Calculated Poisson's ratio and heat capacity at 300 K for a set of crystals that contain beryllium

Here we give the Poisson's ratio and heat capacity at 300 K for 9 crystals that contain beryllium. These are calculated values, obtained with PBEsol in VASP 6.6.1.

| crystal | structure | Poisson's ratio | isobaric heat capacity at 300 K (J/(K·mol of atoms)) |
|---|---|---|---|
| BeO | wurtzite | 0.21 | 12.9 |
| Be2B | antifluorite | 0.19 | 15.5 |
| BeSe | zinc blende | 0.22 | 19.8 |
| ZnBe3Se4 | P-43m | 0.25 | 21.0 |
| BeCu | CsCl type | 0.29 | 21.1 |
| BeRh | CsCl type | 0.29 | 21.2 |
| Ti4Be3Ru | Im-3m | 0.27 | 21.2 |
| BeAl2Rh3 | P-3m1 | 0.27 | 22.1 |
| K4BeP2 | R-3m | 0.30 | 23.5 |

In this set, a higher Poisson's ratio generally comes with a higher heat capacity at 300 K, although the relation is not strict. The rule does not hold for every pair. Although BeCu has the higher Poisson's ratio (0.29, compared with 0.27 for BeAl2Rh3), its heat capacity at 300 K of 21.1 J/(K·mol of atoms) is lower than the 22.1 J/(K·mol of atoms) of BeAl2Rh3.